Crystals of space group P3m1 that contain nitrogen compared by elastic constant C11, lattice parameter a, elastic constant C33 and elastic constant C13

Here are 17 crystals of space group P3m1 that contain nitrogen, each with its elastic constant C11, lattice parameter a, elastic constant C33 and elastic constant C13. None of these numbers is measured. They come from MACE-MPA-0 calculations that I ran in MACE 0.3.16.

| crystal | C11 (GPa) | a (Å) | C33 (GPa) | C13 (GPa) |
|---|---|---|---|---|
| In6Sb2P3N | 75.8 | 4.26 | 94.40 | 41.5 |
| In6AsP2N3 | 117.3 | 3.91 | 127.47 | 50.3 |
| Al3Ga3As4N2 | 97.9 | 3.73 | 149.29 | 57.6 |
| Al3P2N | 147.7 | 3.62 | 208.08 | 67.4 |
| Al5GaP3N3 | 166.8 | 3.48 | 235.94 | 86.8 |
| Sc2AlGaN4 | 245.6 | 3.34 | 210.98 | 115.3 |
| ZrHf2C2N | 524.9 | 3.27 | 492.01 | 150.0 |
| Hf5NbC3N3 | 496.2 | 3.22 | 473.06 | 155.2 |
| AlGa2N3 | 329.1 | 3.18 | 369.30 | 60.5 |
| HfTiRuN3 | 311.6 | 3.18 | 179.86 | 85.1 |
| ZrWN | 300.8 | 3.14 | 325.77 | 147.8 |
| HfV2CN2 | 433.2 | 3.08 | 409.46 | 191.1 |
| Ti2NbCN2 | 480.4 | 3.07 | 447.04 | 191.6 |
| Hf2Mo2CN3 | 405.1 | 3.05 | 550.90 | 169.8 |
| HfNb2V3N6 | 380.0 | 3.04 | 388.28 | 239.2 |
| TiWN | 300.9 | 2.98 | 400.90 | 136.5 |
| TaVCN | 482.4 | 2.95 | 542.48 | 159.1 |

Crystals with a higher elastic constant C13 mostly turn out to have a smaller lattice parameter a. HfV2CN2 and TiWN break the pattern. With 191.1 GPa, HfV2CN2 has the higher elastic constant C13 (against 136.5 GPa for TiWN), while its lattice parameter a of 3.08 Å is larger than the 2.98 Å of TiWN.

A further case is Sc2AlGaN4 compared with AlGa2N3. Here Sc2AlGaN4 has the higher elastic constant C13 (115.3 GPa, against 60.5 GPa for AlGa2N3), and still its lattice parameter a of 3.34 Å is larger than the 3.18 Å I obtained for AlGa2N3. In6Sb2P3N has the largest lattice parameter a here (4.26 Å), while TaVCN sits at the other end with 2.95 Å.